Crystals of space group I4mm: formation energies

Calculated with PBEsol in VASP, the formation energies of 17 crystals of space group I4mm are set out below. Unlike the other values, the mean atomic mass is fixed by the formula and was not calculated.

| crystal | mean atomic mass (u) | formation energy (eV/atom) |
|---|---|---|
| BaSr2Sc2S6 | 54.08 | −2.0179 |
| Al3InCo2Ni2 | 53.88 | −0.4446 |
| In4Bi3P | 139.65 | 0.0595 |
| LiLa3In4 | 110.37 | −0.4666 |
| Zr4Ag4Si3Ge5 | 77.74 | −0.4559 |
| CdSnPbSe3 | 112.54 | −0.4646 |
| LaLuMgO4 | 57.45 | −3.2207 |
| Cu2AuPdSn2 | 111.32 | −0.2141 |
| VWO5 | 44.97 | −2.1477 |
| In4BiP3 | 95.15 | 0.1398 |
| Ba3SrZr2Hf2O12 | 61.55 | −3.4353 |
| Zn2In3CdPt2 | 122.22 | −0.1834 |
| HfMoO5 | 50.63 | −2.5301 |
| EuIrGe3 | 112.41 | −0.6671 |
| YSc3InN5 | 40.86 | −1.5360 |
| CdCu2WO4 | 60.92 | −0.8230 |
| W3MoSi4Ge4 | 87.53 | −0.2590 |

Where the formation energy is higher, the mean atomic mass is generally higher too. The tendency does not hold for YSc3InN5 and Ba3SrZr2Hf2O12. Here the crystal with the higher formation energy, YSc3InN5 (−1.5360 eV/atom against −3.4353 eV/atom), has the lower mean atomic mass (40.86 u against 61.55 u). Of the crystals listed, In4BiP3 has the highest formation energy (0.1398 eV/atom) and Ba3SrZr2Hf2O12 the lowest formation energy (−3.4353 eV/atom).

These results say nothing about whether each crystal can be synthesised, and some of the structures exist only in theory.